# Table of surface energy, work function and mean nearest-neighbour distance for films that contain tantalum

This table gives calculated values of the surface energy, work function and mean nearest-neighbour distance for 20 films that contain tantalum, obtained with r2SCAN in the unnamed plane-wave code.

| crystal | crystal structure | film | surface energy (J/m²) | work function (eV) | mean nearest-neighbour distance (Å) |
|---|---|---|---|---|---|
| TaW3Mo(010) | Fmm2 | 6.7 Å | 3.3 | 4.865 | 2.708 |
| TiTa4Mo5(110) | P4/mmm | 6.8 Å | 2.8 | 4.745 | 2.738 |
| TaNb(010) | Cmmm | 18.5 Å | 2.4 | 4.701 | 2.816 |
| TaMo3N4(10-10) | P-3m1 | 7.4 Å | 2.3 | 4.550 | 2.123 |
| TaWSi4(010) | Cmmm | 4.0 Å | 2.4 | 4.488 | 2.495 |
| TaGe2(0001) | P6_222 | 13.5 Å | 1.9 | 4.437 | 2.596 |
| TaAl3(100) | I4/mmm | 15.3 Å | 2.1 | 4.365 | 2.698 |
| TaNbC2(11-20) | R-3m | 4.7 Å | 3.5 | 4.069 | 2.169 |
| Ta2Mo2CN(100) | I-4m2 | 4.3 Å | 2.1 | 4.031 | 2.110 |
| Hf2TaSi2(100) | P4/mbm | 10.2 Å | 2.8 | 3.980 | 2.578 |
| Ta2NbC3(001) | Immm | 9.4 Å | 3.5 | 3.956 | 2.162 |
| ZrTa3C4(010) | P2_1/m | 6.4 Å | 3.5 | 3.881 | 2.107 |
| Zr2TaGe2(101) | P4/mbm | 9.9 Å | 2.3 | 3.783 | 2.655 |
| TaNbP2(010) | Pc | 9.4 Å | 2.3 | 3.775 | 2.474 |
| Ta4NbC4(001) | I4/m | 6.7 Å | 1.9 | 3.514 | 2.135 |
| TiTaC(11-20) | P3m1 | 9.2 Å | 3.2 | 3.369 | 2.090 |
| Zr2TaSiC4(11-20) | P3m1 | 8.5 Å | 1.6 | 3.190 | 2.006 |
| HfTa2Nb2C5(010) | Imm2 | 4.5 Å | 1.8 | 3.114 | 2.152 |
| YTaC2(11-20) | R-3m | 9.7 Å | 2.4 | 3.029 | 2.170 |
| Ta4N5(001) | I4/m | 4.3 Å | 1.5 | 2.852 | 2.101 |

There is a general tendency for the work function to be larger where the mean nearest-neighbour distance is larger. Compare Zr2TaGe2(101) (mean nearest-neighbour distance 2.655 Å, work function 3.783 eV) with TaMo3N4(10-10) (mean nearest-neighbour distance 2.123 Å, work function 4.550 eV). The mean nearest-neighbour distance is larger for Zr2TaGe2(101), but the work function is smaller, contrary to the tendency. Among the 4 crystals that contain molybdenum, the work function averages 4.548 eV, and among the others it averages 3.781 eV. No crystal in the table exceeds the work function of TaW3Mo(010), which is 4.865 eV, and none falls below that of Ta4N5(001), which is 2.852 eV. TaMo3N4(10-10) and HfTa2Nb2C5(010) have nearly the same mean nearest-neighbour distance (2.123 Å and 2.152 Å) but clearly different work functions (4.550 eV and 3.114 eV).